## Calculated elastic constant C13 and elastic constant C11 of crystals of three elements

The table below lists the elastic constant C13 and elastic constant C11 of 12 crystals of three elements, calculated with PBE in CP2K 2026.2.

\begin{tabular}{lrrr}
\hline
crystal & structure & C13 (GPa) & C11 (GPa) \\
\hline
ScPO4 & I-4 & 6.89 & 32 \\
GeSnPb2 & R3m & 22.75 & 48 \\
MgHfAs2 & I-42d & 46.79 & 66 \\
Sr4Sb2O & I4/mmm & 21.60 & 85 \\
Sn2SeS & R-3m & 36.81 & 89 \\
LiScS2 & R-3m & 23.05 & 132 \\
GaCd2Ni3 & P4/mmm & 105.98 & 145 \\
Al3AsP2 & I-4m2 & 55.29 & 146 \\
ScIrSi3 & I4mm & 105.08 & 172 \\
SiPbC2 & P6\_3mc & 43.46 & 277 \\
GaAlN2 & P-4m2 & 136.57 & 360 \\
B2PN & R3m & 68.03 & 432 \\
\hline
\end{tabular}

The elastic constant C13 ranges from 6.89 GPa for ScPO4 to 136.57 GPa for GaAlN2. As a rule, though with some exceptions, the crystals with the higher elastic constants C13 also have the higher elastic constants C11.

MgHfAs2 goes against this trend. Its elastic constant C13 is higher than that of LiScS2, 46.79 GPa against 23.05 GPa. Yet its elastic constant C11 is lower, 66 GPa against 132 GPa. GaCd2Ni3 and SiPbC2 form a further exception. The elastic constant C13 of GaCd2Ni3 is higher (105.98 GPa versus 43.46 GPa), while its elastic constant C11 (145 GPa) is lower than that of SiPbC2 (277 GPa).